## Table of minimum direct gap, elastic constant C12 and volume per atom for crystals that contain silicon

Here you find calculated minimum direct gap, elastic constant C12 and volume per atom for 7 crystals that contain silicon. The method is LAK, and the program is VASP 6.6.1.

| crystal | minimum direct gap (eV) | C12 (GPa) | volume per atom (Å³) |
|---|---|---|---|
| HfPtSi (half-Heusler) | 2.682 | 131.4 | 18.90 |
| HfSiC2 (P-4m2) | 0.259 | 58.6 | 13.26 |
| SiSn (zinc blende) | 1.132 | 39.4 | 28.38 |
| SiC (zinc blende) | 5.530 | 120.5 | 10.41 |
| Si3Sn (P-4m2) | 0.974 | 22.0 | 24.05 |
| Si3Ge (P-4m2) | 1.280 | 24.3 | 21.22 |
| FeSi (P2_13) | 0.576 | 138.8 | 10.91 |

Compare the volume per atom and elastic constant C12 columns. Mostly, where the volume per atom is larger, the elastic constant C12 is lower. Compare HfPtSi (volume per atom 18.90 Å³, elastic constant C12 131.4 GPa) with HfSiC2 (volume per atom 13.26 Å³, elastic constant C12 58.6 GPa). HfPtSi has the larger volume per atom, yet the higher elastic constant C12. Of all crystals in the table, FeSi has the highest elastic constant C12 (138.8 GPa). Si3Sn has the lowest elastic constant C12 (22.0 GPa).